Minimum direct gaps in crystals of two elements

I ran PBE+D3 calculations in PySCF 2.15.1 on 11 crystals of two elements to get their minimum direct gaps. The table gives the results. Before these calculations I relaxed the structures with PBEsol. The mean atomic mass is determined by the formula and is not a computed result.

```json
[
  {"crystal": "LiF (rock salt)", "mean atomic mass (u)": 12.97, "minimum direct gap (eV)": 9.225},
  {"crystal": "Li2Se (antifluorite)", "mean atomic mass (u)": 30.95, "minimum direct gap (eV)": 3.529},
  {"crystal": "BaH2 (Pnma)", "mean atomic mass (u)": 46.45, "minimum direct gap (eV)": 3.442},
  {"crystal": "KC (Immm)", "mean atomic mass (u)": 25.55, "minimum direct gap (eV)": 3.139},
  {"crystal": "BaH2 (P6_3/mmc)", "mean atomic mass (u)": 46.45, "minimum direct gap (eV)": 2.783},
  {"crystal": "BaS (rock salt)", "mean atomic mass (u)": 84.70, "minimum direct gap (eV)": 2.330},
  {"crystal": "Rb2Se (antifluorite)", "mean atomic mass (u)": 83.30, "minimum direct gap (eV)": 2.238},
  {"crystal": "AlAs (zinc blende)", "mean atomic mass (u)": 50.95, "minimum direct gap (eV)": 2.029},
  {"crystal": "BaTe (rock salt)", "mean atomic mass (u)": 132.47, "minimum direct gap (eV)": 1.905},
  {"crystal": "Sn3N4 (P31c)", "mean atomic mass (u)": 58.88, "minimum direct gap (eV)": 0.493},
  {"crystal": "SiSn (P6_3/mmc)", "mean atomic mass (u)": 73.40, "minimum direct gap (eV)": 0.418}
]
```

As a rule, a higher mean atomic mass goes with a smaller minimum direct gap in this table. Compare BaS with Sn3N4: the first has the higher mean atomic mass (84.70 u against 58.88 u) and still the larger minimum direct gap (2.330 eV against 0.493 eV). BaTe and SiSn likewise break the pattern. Of the two, BaTe has the higher mean atomic mass, 132.47 u against 73.40 u for SiSn. Even so, the minimum direct gap I obtained for BaTe, 1.905 eV, is larger than the 0.418 eV of SiSn. Of all entries, LiF comes out with the largest minimum direct gap (9.225 eV), while SiSn has the smallest (0.418 eV).